# Transverse speed of sound, elastic constant C44 and Poisson's ratio in a set of crystals that contain copper

We consider 9 crystals that contain copper. Their transverse speed of sound, elastic constant C44 and Poisson's ratio were calculated with UPET 0.3.1 at the PET-OMat-S level and are listed below.

```
crystal             transverse speed of sound (km/s)  C44 (GPa)  Poisson's ratio
CoCu (P-3m1)                                    2.73      51.67            0.322
Ni2Cu7 (P-31m)                                  2.60      51.56            0.328
ThAl8Cu4 (I4/mmm)                               3.05      51.55            0.276
InCo2Cu (P3m1)                                  1.90      48.59            0.377
Al2Cu2Ag (R-3m)                                 2.39      41.18            0.347
InTlCu2S4 (I-4)                                 2.10      34.58            0.325
ThCu2 (P6/mmm)                                  1.57      21.93            0.377
CuSe (zinc blende)                              1.24      14.25            0.440
CuPdP (P-62m)                                   1.35       6.44            0.450
```

A tendency can be seen in the table: a higher Poisson's ratio mostly comes with a lower transverse speed of sound. Compare Ni2Cu7 with InTlCu2S4. The Poisson's ratio is higher for Ni2Cu7 (0.328, against 0.325), while the transverse speed of sound of Ni2Cu7 is higher (2.60 km/s, against 2.10 km/s). The highest transverse speed of sound is found for ThAl8Cu4 and the lowest for CuSe.